Calculated lattice parameter c, c-axis lattice thermal conductivity at 300 K and elastic constant C44 of crystals of space group R-3

For 12 crystals of space group R-3, the lattice parameter c, c-axis lattice thermal conductivity at 300 K and elastic constant C44 were calculated with PBEsol using VASP, and the results are gathered in the following table.

| crystal | c (Å) | c-axis lattice thermal conductivity at 300 K (W/(m K)) | C44 (GPa) |
|---|---|---|---|
| MgSiO3 | 13.58 | 19.04 | 102.8 |
| CdTiO3 | 14.85 | 5.34 | 39.3 |
| MgSnB2O6 | 14.90 | 11.46 | 68.8 |
| CdSnO3 | 14.99 | 5.92 | 31.4 |
| CdGeO3 | 15.00 | 6.65 | 34.6 |
| MgCdC2O6 | 15.47 | 5.09 | 42.2 |
| CaMgC2O6 | 15.85 | 5.96 | 41.1 |
| CaSnB2O6 | 16.06 | 7.10 | 51.1 |
| SrSnB2O6 | 16.81 | 5.36 | 41.6 |
| KAlC2O6 | 17.78 | 1.66 | 21.3 |
| RbAlC2O6 | 18.81 | 1.64 | 19.2 |
| CsAlC2O6 | 20.07 | 1.41 | 17.0 |

The highest c-axis lattice thermal conductivity at 300 K in the table is found for MgSiO3, namely 19.04 W/(m K), and the lowest for CsAlC2O6, namely 1.41 W/(m K). In most cases, a crystal whose c-axis lattice thermal conductivity at 300 K is higher than that of another also has the higher elastic constant C44 of the two, though some pairs depart from this pattern. The comparison between CdGeO3 and MgCdC2O6 does not fit this picture. The c-axis lattice thermal conductivity at 300 K of CdGeO3 is 6.65 W/(m K), higher than the 5.09 W/(m K) of MgCdC2O6, but the elastic constant C44 of CdGeO3 is lower, at 34.6 GPa compared with 42.2 GPa. Likewise, CdSnO3 has a higher c-axis lattice thermal conductivity at 300 K than CdTiO3, with 5.92 W/(m K) as opposed to 5.34 W/(m K), but its elastic constant C44 is lower: 31.4 GPa for CdSnO3 and 39.3 GPa for CdTiO3.